For 6 niobium vacancies in crystals that contain nitrogen, defect formation energy, outward shift of the neighbours and density of states near the Fermi level were computed using LDA in VASP 6.6.1, and the results are collected below.

| crystal | crystal structure | defect | defect formation energy (eV) | mean outward shift of neighbours (Å) | DOS within 0.4 eV of the Fermi level (states/eV per atom) |
|---|---|---|---|---|---|
| ZrNbCN | R3m | Nb vacancy, cell of 27 atoms | 4.265 | 0.09 | 0.26 |
| TaNbN2 | P-6m2 | Nb vacancy, cell of 35 atoms | 4.025 | 0.10 | 0.21 |
| NbAlN2 | R-3m | Nb vacancy, cell of 27 atoms | 3.116 | 0.03 | 0.25 |
| HfNbCN | R3m | Nb vacancy, cell of 27 atoms | 3.935 | 0.07 | 0.25 |
| TaNb2N3 | P-6m2 | Nb vacancy, cell of 23 atoms | 4.298 | 0.09 | 0.30 |
| HfNbN2 | P-3m1 | Nb vacancy, cell of 31 atoms | 3.079 | 0.07 | 0.29 |

- Between the Nb vacancy in NbAlN2 (0.03 Å) and the Nb vacancy in TaNbN2 (0.10 Å) lies the whole spread of outward shift of the neighbours in this table.
- Sorting by defect formation energy puts the crystals roughly, but not strictly, in order of rising outward shift of the neighbours.
- Compare the Nb vacancy in TaNb2N3 with the Nb vacancy in TaNbN2. The defect formation energy of the Nb vacancy in TaNb2N3 is 4.298 eV, that of the Nb vacancy in TaNbN2 4.025 eV, and yet the outward shift of the neighbours of the Nb vacancy in TaNb2N3 (0.09 Å) is smaller than that of the Nb vacancy in TaNbN2 (0.10 Å).
- With defect formation energies of 3.116 eV and 3.079 eV, the Nb vacancy in NbAlN2 and the Nb vacancy in HfNbN2 are close, but their outward shifts of the neighbours of 0.03 Å and 0.07 Å are not.